This table lists the volume per atom, lattice parameter c and birefringence of 11 crystals with the rutile structure, calculated with PBEsol in Quantum ESPRESSO 7.5.

| crystal | volume per atom (Å³) | c (Å) | birefringence, extraordinary less ordinary index |
|---|---|---|---|
| MgC2 | 12.582 | 4.91 | -0.17 |
| MgF2 | 10.975 | 3.06 | 0.01 |
| BeF2 | 7.498 | 2.54 | 0.01 |
| CaBr2 | 32.685 | 4.32 | 0.03 |
| CaCl2 | 27.712 | 4.13 | 0.03 |
| ZnF2 | 11.585 | 3.13 | 0.03 |
| SiO2 | 7.865 | 2.68 | 0.05 |
| PbF2 | 20.291 | 3.89 | 0.06 |
| GeO2 | 9.394 | 2.88 | 0.07 |
| HfO2 | 12.398 | 3.20 | 0.13 |
| ZrO2 | 12.715 | 3.24 | 0.14 |

As a tendency, the lattice parameter c is larger for crystals whose volume per atom is larger. One case that departs from this is CaCl2, whose volume per atom of 27.712 Å³ exceeds the 12.582 Å³ of MgC2, while its lattice parameter c of 4.13 Å is smaller than the 4.91 Å of MgC2.